### Values of minimum direct gaps across crystals that contain indium

This table holds the minimum direct gaps for 13 crystals that contain indium. None of it is measured: the numbers were computed with LDA, using Elk 10.4.9. The crystal structures were relaxed beforehand with r2SCAN, not with the method used for these values. Keep in mind that the mean atomic mass is fixed by the formula and is not an output of the calculations.

| crystal | minimum direct gap (eV) | mean atomic mass (u) |
|---|---|---|
| InP (wurtzite) | 0.4 | 72.9 |
| NbInPt (half-Heusler) | 0.5 | 134.3 |
| GaInP2 (P-4m2) | 0.7 | 61.6 |
| GaInO3 (R3m) | 0.7 | 46.5 |
| Al2InAs3 (I-4m2) | 0.8 | 65.6 |
| InF (rock salt) | 0.8 | 66.9 |
| AlInAsP (Pmm2) | 0.9 | 61.9 |
| TaInPt (half-Heusler) | 0.9 | 163.6 |
| ScIn3N4 (P-43m) | 1.1 | 55.7 |
| MgZrInIr (F-43m) | 1.2 | 105.6 |
| Mg2InAgS4 (I-42m) | 1.5 | 49.9 |
| KInBr2 (P-3m1) | 2.5 | 78.4 |
| Al3InN4 (Pm-3m) | 3.2 | 31.5 |

In this table, the minimum direct gap and the mean atomic mass show no clear relation to each other. The minimum direct gap ranges from 0.4 eV for InP up to 3.2 eV for Al3InN4.